### Table of density, longitudinal speed of sound, density of states near the Fermi level and Fermi velocity for crystals that contain aluminium

Here we give the density, longitudinal speed of sound, density of states near the Fermi level and Fermi velocity of 7 crystals that contain aluminium. The values come from LDA calculations in SIESTA.

```
crystal,structure,density (g/cm³),longitudinal speed of sound (km/s),DOS within 0.2 eV of the Fermi level (states/eV per atom),mean Fermi velocity (×10⁵ m/s)
AlPd,CsCl type,8.046,5.6,0.31,9.99
Al2NiCu,P4/mmm,6.152,6.7,0.21,9.54
LiAlAu2,Heusler,12.260,3.9,0.24,13.28
Li2AlPd,F-43m,4.577,5.2,0.36,8.70
LiAlPtSn,F-43m,9.129,3.9,0.24,7.01
HfAlCu2,Heusler,9.896,5.1,0.29,7.82
AlGaAu,half-Heusler,9.044,4.0,0.28,11.78
```

Group the crystals that contain lithium. There are 3 of them, with a mean longitudinal speed of sound of 4.3 km/s. The others average 5.3 km/s. The table shows a trend. When the longitudinal speed of sound is higher, the density is mostly lower. Li2AlPd and AlPd are a counterexample. With 5.6 km/s against 5.2 km/s, AlPd has the higher longitudinal speed of sound. But its density is higher: 8.046 g/cm³, against 4.577 g/cm³ for Li2AlPd.